### Exercise: mean nearest-neighbour distance, work function, surface energy and density of states near the Fermi level for a set of films with (001) faces that contain tungsten

In the table, 9 films with (001) faces that contain tungsten appear with their mean nearest-neighbour distance, work function, surface energy and density of states near the Fermi level. Each value was calculated with PBE in Quantum ESPRESSO.

| crystal | crystal structure | film | mean nearest-neighbour distance (Å) | work function (eV) | surface energy (J/m²) | DOS within 0.2 eV of the Fermi level (states/eV per atom) |
|---|---|---|---|---|---|---|
| GaW4S8(001) | F-43m | 4.9 Å | 2.345 | 4.4 | 0.434 | 0.40 |
| W2Mo(001) | Fmmm | 20.2 Å | 2.714 | 4.8 | 3.221 | 0.62 |
| WO2(001) | rutile | 5.4 Å | 1.917 | 3.9 | 1.229 | 0.19 |
| WSi2(001) | I4/mmm | 15.7 Å | 2.582 | 4.5 | 2.502 | 0.38 |
| W(001) | bcc | 20.7 Å | 2.720 | 4.1 | 4.027 | 0.70 |
| PtW(001) | Pmma | 15.0 Å | 2.737 | 5.1 | 2.222 | 0.76 |
| W2MoSi6(001) | Immm | 19.4 Å | 2.591 | 4.9 | 2.681 | 0.34 |
| TiWO4(001) | P2_1/c | 7.5 Å | 1.902 | 4.2 | 1.143 | 0.42 |
| NbW(001) | Cmme | 9.2 Å | 2.746 | 4.5 | 2.201 | 0.73 |

Reading down the column, we found the largest mean nearest-neighbour distance for NbW(001) (2.746 Å) and the smallest mean nearest-neighbour distance for TiWO4(001) (1.902 Å). On the whole, the density of states near the Fermi level was higher where the mean nearest-neighbour distance was larger. For W2MoSi6(001) compared with TiWO4(001), the tendency was reversed. The mean nearest-neighbour distance was 2.591 Å against 1.902 Å, while the density of states near the Fermi level was 0.34 states/eV per atom against 0.42 states/eV per atom, so W2MoSi6(001) had the larger mean nearest-neighbour distance and still the lower density of states near the Fermi level. Nearly equal mean nearest-neighbour distances did not mean similar densities of states near the Fermi level: WO2(001) and TiWO4(001), at 1.917 Å and 1.902 Å, had densities of states near the Fermi level of 0.19 states/eV per atom and 0.42 states/eV per atom.